Computed minimum optical phonon frequency, maximum zone-centre phonon frequency without LO shift, bulk modulus and Young's modulus of selected crystals that contain iron

For each of 7 crystals that contain iron, the table lists the minimum optical phonon frequency, maximum zone-centre phonon frequency without LO shift, bulk modulus and Young's modulus. These are computed values, obtained with PET-OMat-S as implemented in UPET.

```
crystal	min. optical phonon at Γ (cm⁻¹)	max. phonon at Γ, no LO shift (cm⁻¹)	bulk modulus (GPa)	Young's modulus (GPa)
FeNi3Pt4 (P-4m2)	78.7	223.41	210.7	217
FeCo2Pt3 (C2/m)	84.1	228.43	143.4	233
ScTaFe3Pt3 (P-4m2)	81.7	246.37	118.3	164
FeCo9 (Amm2)	85.1	270.59	103.7	209
MnFeCo3Ni3 (P-4m2)	156.7	280.53	168.2	210
Fe5Co2 (C2/m)	118.1	300.81	154.3	214
Mn3Fe3Si2 (P-6m2)	127.8	370.44	165.1	177
```

No crystal in the table exceeds the minimum optical phonon frequency of MnFeCo3Ni3, which is 156.7 cm⁻¹, and none falls below that of FeNi3Pt4, which is 78.7 cm⁻¹. On the whole, a higher minimum optical phonon frequency goes together with a higher maximum zone-centre phonon frequency without LO shift in this table. The tendency does not hold for FeCo2Pt3 and ScTaFe3Pt3. With 84.1 cm⁻¹ against 81.7 cm⁻¹, FeCo2Pt3 has the higher minimum optical phonon frequency, but with 228.43 cm⁻¹ against 246.37 cm⁻¹, its maximum zone-centre phonon frequency without LO shift is lower. The mean minimum optical phonon frequency is 81.5 cm⁻¹ for the 3 crystals that contain platinum and 121.9 cm⁻¹ for all others.